Calculated mean nearest-neighbour distance and formation energy of crystals of three elements

Below are 7 crystals of three elements with their mean nearest-neighbour distance and formation energy, as calculated in Quantum ESPRESSO with PBE.

| crystal | mean nearest-neighbour distance (Å) | formation energy (eV/atom) |
|---|---|---|
| CsKF2 (P4/mmm) | 2.906 | -2.66 |
| ScTiN2 (P4mm) | 2.137 | -1.82 |
| Ti3InN4 (Pm-3m) | 2.190 | -0.98 |
| TaVP2 (Imm2) | 2.442 | -0.88 |
| BaAsP (P6/mmm) | 2.862 | -0.70 |
| Al6C3N2 (R-3m) | 1.914 | -0.51 |
| InAgSn (Cm) | 3.089 | 0.06 |

There is no clear pattern linking the mean nearest-neighbour distance to the formation energy in this table. The largest mean nearest-neighbour distance in the table belongs to InAgSn (3.089 Å), the smallest mean nearest-neighbour distance to Al6C3N2 (1.914 Å).